Volume per atom and density across crystals of space group Pm-3m

Below are volume per atom and density of 9 crystals of space group Pm-3m. None of the values is measured. They were computed in UPET with PET-OMAD-S. The mean atomic mass column needs no calculation. The formula alone fixes it.

```
crystal,volume per atom (Å³),density (g/cm³),mean atomic mass (u)
Lu3ZrSe4,21.21,9.120,116.5
Lu3ZrS4,18.49,8.356,93.0
Lu3ZrP4,19.42,7.911,92.5
Al3InN4,9.60,5.446,31.5
Ba4SO3,24.31,5.375,78.7
BaSr3O4,17.97,5.363,58.0
Rb4Br3Cl,38.92,3.291,77.1
Na4Br3Cl,25.18,3.027,45.9
K4Br3Cl,34.04,2.632,53.9
```

For density, Lu3ZrSe4 leads with 9.120 g/cm³. K4Br3Cl comes last with 2.632 g/cm³. The mean atomic mass and the density tend to rise together. Crystals with a higher mean atomic mass mostly have a higher density. Rb4Br3Cl goes against this trend. Its mean atomic mass is higher than that of Al3InN4, 77.1 u against 31.5 u. Yet its density is lower, 3.291 g/cm³ against 5.446 g/cm³. Rb4Br3Cl has the heavier atoms. Yet Al3InN4 is the denser crystal. The atoms of Rb4Br3Cl occupy 38.92 Å³ each, against 9.60 Å³. Density is mass over volume per atom. The extra volume outweighs the extra mass. Take Na4Br3Cl 3.027 g/cm³, K4Br3Cl 2.632 g/cm³, Rb4Br3Cl 3.291 g/cm³. Only one element differs, each a row further down the same group. The density shows no steady trend.